## Outward shift of the neighbours and maximum shift of a host atom for a set of point defects in crystals that contain palladium

The table below gives calculated values of the outward shift of the neighbours and maximum shift of a host atom for 10 point defects in crystals that contain palladium. All calculations used EAM as implemented in LAMMPS.

| crystal | crystal structure | defect | mean outward shift of neighbours (Å) | max. shift of a host atom (Å) |
|---|---|---|---|---|
| Cu2AgPd | P4/mmm | Cu-on-Ag antisite, cell of 32 atoms | −0.05 | 0.1 |
| Fe2PdPt | I4/mmm | Pd vacancy, cell of 31 atoms | −0.06 | 0.1 |
| Pd3Pt | Cu3Au type | Pt-on-Pd antisite, cell of 32 atoms | −0.01 | 0.0 |
| Pd | P6_3/mmc | Pd vacancy (site 1 of 2), cell of 35 atoms | −0.02 | 0.0 |
| CoNi9Pd2 | P4/mmm | Pd-on-Ni antisite (site 2 of 4), cell of 48 atoms | 0.04 | 0.0 |
| Fe6PdPt | P4/mmm | Pd vacancy, cell of 31 atoms | −0.05 | 0.1 |
| Ag6AuPd | P4/mmm | Au-on-Pd antisite, cell of 32 atoms | 0.01 | 0.0 |
| Pd4Pt | R-3m | Pt-on-Pd antisite (next to 9 Pd and 3 Pt), cell of 35 atoms | 0.00 | 0.0 |
| MgPd3 | I4/mmm | Pd vacancy (site 2 of 3), cell of 31 atoms | −0.02 | 0.4 |
| AuPd3 | Cu3Au type | Pd vacancy, cell of 31 atoms | −0.04 | 0.0 |

There is a clear tendency for the maximum shift of a host atom to be smaller in crystals whose outward shift of the neighbours is larger. One departure from this trend involves the Pd vacancy in MgPd3 and the Cu-on-Ag antisite in Cu2AgPd: although the outward shift of the neighbours of the Pd vacancy in MgPd3 is larger (−0.02 Å versus −0.05 Å), its maximum shift of a host atom, 0.4 Å, is larger than that of the Cu-on-Ag antisite in Cu2AgPd, 0.1 Å. Of all entries, the Pd-on-Ni antisite in CoNi9Pd2 has the largest outward shift of the neighbours (0.04 Å) and the Pd vacancy in Fe2PdPt the smallest (−0.06 Å).